The table below lists the volume per atom, lattice parameter c and density of 8 crystals of space group Pnnm that contain germanium, all calculated with PET-OMat-S in UPET.

```
crystal   volume per atom (Å³)   c (Å)  density (g/cm³)
CrGeTe2                   25.9  4.0676             6.10
Sr2LiGe3                  25.7  4.6283             4.31
SiGe                      21.9  3.9501             3.81
PtGe2                     18.2  2.9460            10.35
CuPtGe2                   16.8  4.0044            10.01
CuIrGe2                   16.3  3.7781            10.24
NiCuGe2                   14.9  3.7388             7.46
CoCuGe2                   14.6  3.6013             7.59
```

Among these crystals, Sr2LiGe3 has the largest lattice parameter c, at 4.6283 Å, while PtGe2 has the smallest lattice parameter c, at 2.9460 Å. As a rule, though not without exceptions, a crystal with a larger volume per atom in this table also has a larger lattice parameter c. Not every crystal fits, though. PtGe2 has a volume per atom of 18.2 Å³ against 16.3 Å³ for CuIrGe2, but its lattice parameter c, at 2.9460 Å, is smaller than the 3.7781 Å of CuIrGe2.